### Crystals of space group Pmm2, calculated volume per atom and minimum optical phonon frequency

The following volume per atom and minimum optical phonon frequency values were obtained from the chgnet package calculations with CHGNet 0.3.0. The set comprised 9 crystals of space group Pmm2. The mean atomic mass column was taken from the formula, not from the calculations.

```json
[
  {"crystal": "Ga4SbAs3", "volume per atom (Å³)": 25.22, "min. optical phonon at Γ (cm⁻¹)": 36, "mean atomic mass (u)": 78},
  {"crystal": "MoTe3O12", "volume per atom (Å³)": 14.23, "min. optical phonon at Γ (cm⁻¹)": -131, "mean atomic mass (u)": 42},
  {"crystal": "WSnO5", "volume per atom (Å³)": 13.19, "min. optical phonon at Γ (cm⁻¹)": -143, "mean atomic mass (u)": 55},
  {"crystal": "HfV3O8", "volume per atom (Å³)": 12.66, "min. optical phonon at Γ (cm⁻¹)": -267, "mean atomic mass (u)": 38},
  {"crystal": "Li2TiWO6", "volume per atom (Å³)": 12.11, "min. optical phonon at Γ (cm⁻¹)": 60, "mean atomic mass (u)": 34},
  {"crystal": "Li2TiTeO6", "volume per atom (Å³)": 12.00, "min. optical phonon at Γ (cm⁻¹)": 94, "mean atomic mass (u)": 29},
  {"crystal": "Zr2HfNbO8", "volume per atom (Å³)": 11.46, "min. optical phonon at Γ (cm⁻¹)": -77, "mean atomic mass (u)": 48},
  {"crystal": "Hf11VO24", "volume per atom (Å³)": 11.29, "min. optical phonon at Γ (cm⁻¹)": -47, "mean atomic mass (u)": 67},
  {"crystal": "HfNb3O8", "volume per atom (Å³)": 11.19, "min. optical phonon at Γ (cm⁻¹)": -58, "mean atomic mass (u)": 49}
]
```

The highest minimum optical phonon frequency in the table belonged to Li2TiTeO6, at 94 cm⁻¹, and the lowest to HfV3O8, at -267 cm⁻¹. Sorting the entries by volume per atom did not bring any order into the minimum optical phonon frequency.

For the phonon data in the table, a negative sign marked an imaginary frequency. A structure with such a mode was not stable in this form.